### Crystals of three elements: minimum direct gap and formation energy

For 8 crystals of three elements, we calculated the minimum direct gap and formation energy with PBEsol+D3(BJ)-ATM in the unnamed plane-wave code, and the results are gathered in the table below.

```
crystal  structure  minimum direct gap (eV)  formation energy (eV/atom)
LiAlO2        R-3m                     6.73                       -2.87
LiAlO2    P4_12_12                     4.75                       -2.79
Ga3AsP2       P3m1                     1.35                       -0.34
In3AsP2       P3m1                     0.28                       -0.14
YAlO3         R-3c                     5.12                       -3.48
Hf3SnO8         P2                     3.97                       -3.10
GaInSe2      P-6m2                     0.51                       -0.46
Al3AsP2       P3m1                     2.40                       -0.47
```

Among these crystals, LiAlO2 (R-3m) has the largest minimum direct gap, at 6.73 eV, and In3AsP2 the smallest minimum direct gap, at 0.28 eV. Crystals with a higher formation energy mostly have a smaller minimum direct gap, although this is a tendency rather than a strict rule. Compare LiAlO2 (R-3m) with YAlO3. Although the formation energy of LiAlO2 (R-3m) (-2.87 eV/atom) is higher than that of YAlO3 (-3.48 eV/atom), the minimum direct gap of LiAlO2 (R-3m) (6.73 eV) is larger than that of YAlO3 (5.12 eV).